## Calculated minimum optical phonon frequency, elastic constant C44 and elastic constant C12, crystals that contain cobalt

This data set holds 7 crystals that contain cobalt with their minimum optical phonon frequency, elastic constant C44 and elastic constant C12, all calculated with PET-OMat-S using UPET 0.3.1.

```
crystal,min. optical phonon at Γ (cm⁻¹),C44 (GPa),C12 (GPa)
AlCoNiRu (F-43m),187.35,131.8,174.3
GaFe2Co (P4/mmm),155.79,93.2,138.8
TiAlCoCu (P4mm),142.63,85.2,103.7
MnFe3Co2Pd2 (P4mm),77.40,99.1,96.5
In2Co3 (R-3m),70.62,31.7,99.9
Zn5CoO6 (P3m1),50.40,37.2,108.8
Co3Au5 (P4mm),27.88,31.1,112.2
```

Where the elastic constant C44 was higher, the minimum optical phonon frequency was mostly higher too. An example that did not follow was MnFe3Co2Pd2 against GaFe2Co. The elastic constant C44 was 99.1 GPa for MnFe3Co2Pd2 and 93.2 GPa for GaFe2Co, yet the minimum optical phonon frequency of MnFe3Co2Pd2 (77.40 cm⁻¹) was lower than that of GaFe2Co (155.79 cm⁻¹). At the two ends of the range of minimum optical phonon frequency stood AlCoNiRu with 187.35 cm⁻¹ and Co3Au5 with 27.88 cm⁻¹.